A table of change in volume per atom and distance to the site's neighbours for point defects in crystals that contain nitrogen

Here we have calculated the change in volume per atom and distance to the site's neighbours for 6 point defects in crystals that contain nitrogen, using PET-MAD-S 1.6 as the method and UPET as the program, and collected the results in a table.

| crystal | crystal structure | defect | change in volume (%) | mean distance to neighbours (Å) |
|---|---|---|---|---|
| GaIn6BN8 | P-42m | 16.7% Sn | -0.313 | 2.070 |
| Ga6AsP2N3 | P31m | 5.56% Zn | -0.189 | 2.217 |
| Al2PN | R-3m | 25% C | 0.205 | 2.071 |
| NbMoCN | P3m1 | 11.1% O | 0.226 | 2.258 |
| Zr2SN2 | C2/m | As-doped, +2.4% biaxial strain in the (11-20) plane, cell of 35 atoms | 0.360 | 3.227 |
| TaNbCN | P3m1 | 25% Se | 7.954 | 2.438 |

The distance to the site's neighbours and the change in volume per atom generally go up together here: where the distance to the site's neighbours is larger, the change in volume per atom is usually larger too. Not every pair follows the trend, however. Ga6AsP2N3 with 5.56% Zn has a larger distance to the site's neighbours than Al2PN with 25% C, with 2.217 Å compared with 2.071 Å, but its change in volume per atom of -0.189 % is smaller than the 0.205 % of Al2PN with 25% C. Reading down the column, we find that the distance to the site's neighbours is largest for As-doped Zr2SN2, at 3.227 Å, and smallest for GaIn6BN8 with 16.7% Sn, at 2.070 Å.